### Calculated volume per atom, Poisson's ratio, bulk modulus and elastic constant C11 of crystals that contain nitrogen

The table below lists the volume per atom, Poisson's ratio, bulk modulus and elastic constant C11 of 9 crystals that contain nitrogen. I calculated all values with PBEsol in VASP 6.6.1.

| crystal | volume per atom (Å³) | Poisson's ratio | bulk modulus (GPa) | C11 (GPa) |
|---|---|---|---|---|
| ZnSiN2 (R3m) | 10.46 | 0.284 | 185 | 336 |
| YInN2 (R3m) | 16.68 | 0.369 | 122 | 190 |
| Fe3PdN (Pm-3m) | 10.97 | 0.303 | 217 | 369 |
| Hf2TiN3 (P-3m1) | 10.70 | 0.240 | 285 | 511 |
| CaMg2BiN (P4/mmm) | 18.92 | 0.194 | 70 | 125 |
| BN (rock salt) | 5.28 | 0.168 | 401 | 577 |
| YIn4N5 (I4/m) | 12.94 | 0.258 | 173 | 304 |
| Al2GaN3 (I-4m2) | 10.77 | 0.258 | 198 | 390 |
| YAlInN3 (P3m1) | 11.74 | 0.287 | 191 | 330 |

Of all entries, BN has the highest bulk modulus, at 401 GPa, and CaMg2BiN the lowest, at 70 GPa. As a rule, where the elastic constant C11 is higher, the bulk modulus is higher too. Compare ZnSiN2 with YAlInN3: with elastic constant C11 values of 336 GPa and 330 GPa, the elastic constant C11 of ZnSiN2 is higher. Its bulk modulus, however, is lower, at 185 GPa against 191 GPa.